Crystals that contain barium: volume per atom and density

We calculated the volume per atom and density of 12 crystals that contain barium. The method was LDA, and the program was VASP 6.6.1. The mean atomic mass is given for reference. It is obtained from the formula, not from the calculations.

| crystal | mean atomic mass (u) | volume per atom (Å³) | density (g/cm³) |
|---|---|---|---|
| BaSn2 (P-3m1) | 125 | 33.5 | 6.194 |
| Ba3Sr (Fm-3m) | 125 | 52.7 | 3.933 |
| KBa3 (Fm-3m) | 113 | 56.6 | 3.309 |
| Ba3AsN (Pm-3m) | 100 | 30.4 | 5.472 |
| BaS (zinc blende) | 85 | 41.2 | 3.416 |
| BaS (NiAs type) | 85 | 31.5 | 4.469 |
| BaS (P6_3/mmc) | 85 | 37.9 | 3.715 |
| BaO (NiAs type) | 77 | 19.8 | 6.446 |
| BaO2 (I4/mmm) | 56 | 15.8 | 5.917 |
| BaMoO3 (cubic perovskite) | 56 | 12.7 | 7.332 |
| BaGa2H2 (P-3m1) | 56 | 16.2 | 5.698 |
| BaMgPF (P4/nmm) | 53 | 20.9 | 4.195 |

There is an inverse tendency between volume per atom and density. Crystals with a larger volume per atom mostly show a lower density. Compare BaSn2 with BaMgPF. The volume per atom is 33.5 Å³ for BaSn2 and 20.9 Å³ for BaMgPF. The density, however, is 6.194 g/cm³ for BaSn2 and 4.195 g/cm³ for BaMgPF, so that of BaSn2 is higher. Density is mean atomic mass divided by volume per atom. For BaSn2, the volume per atom is larger than for BaMgPF. The mean atomic mass, however, is 125 u compared with 53 u. This is why BaSn2 has the higher density. Of all crystals listed, KBa3 has the largest volume per atom (56.6 Å³). BaMoO3 has the smallest volume per atom (12.7 Å³).